### Calculated formation energy and maximum atomic spin moment for crystals that contain molybdenum

What follows is a table of 10 crystals that contain molybdenum. The formation energy and maximum atomic spin moment in it were calculated at the PBE+D3(BJ) level with GPAW 26.7.0. Keep in mind that the mean atomic mass comes from the formula, not from the calculations.

```
crystal,structure,formation energy (eV/atom),mean atomic mass (u),max. spin moment of an atom (μB)
V2WMoO10,P-4,-2.1312,39,0.89
TiVMo2S8,P-6m2,-1.0672,46,0.74
V2WMoS8,P-6m2,-0.9935,53,0.68
VW2MoS8,P-6m2,-0.9862,64,0.72
NbReMo2S8,P3m1,-0.9045,61,0.34
VReMo2S8,P-6m2,-0.8598,57,0.64
ReMo3Se2S6,P3m1,-0.7853,69,0.30
ReMo3Se3S5,P3m1,-0.7323,73,0.34
ReMo3Se4S4,P-6m2,-0.6872,77,0.41
VMoSe4,P2_1/m,-0.6162,77,0.60
```

Looking down the columns, crystals with a larger maximum atomic spin moment usually show a lower formation energy. VMoSe4 and ReMo3Se2S6 go against the trend. The maximum atomic spin moment is larger for VMoSe4 (0.60 μB versus 0.30 μB), but the formation energy of VMoSe4 (−0.6162 eV/atom) is higher than that of ReMo3Se2S6 (−0.7853 eV/atom).

These numbers do not show which of the crystals can be made. Some of them have so far only been described on paper.